So far I have finished 10 films with (110) faces. The table shows their minimum direct gap and electron affinity, all calculated with TPSS in VASP 6.6.1. All structures were relaxed beforehand with PBE, and I kept them fixed for the calculations reported here.

```
crystal       crystal structure    film  minimum direct gap (eV)  electron affinity (eV)
Li2BrCl(110)             P4/mmm  10.7 Å                    5.648                     1.4
RbAu(110)             CsCl type  11.9 Å                    0.982                     2.5
Li3Sb(110)                Fm-3m   4.6 Å                    0.741                     2.7
MgSiN2(110)               I-42d   6.5 Å                    2.736                     2.8
Pb2TeS(110)              P4/mmm   9.5 Å                    0.370                     4.0
GaSb(110)           zinc blende  13.2 Å                    0.628                     4.0
AlP(110)            zinc blende  15.6 Å                    1.738                     4.5
V2Cd2O7(110)               C2/m  11.1 Å                    2.775                     4.5
HgSe(110)           zinc blende   6.6 Å                    0.774                     4.6
TiO2(110)                rutile  13.1 Å                    2.159                     5.3
```

In this table, the electron affinity and the minimum direct gap show no clear connection. Of the crystals in the table, TiO2(110) has the largest electron affinity (5.3 eV) and Li2BrCl(110) the smallest electron affinity (1.4 eV).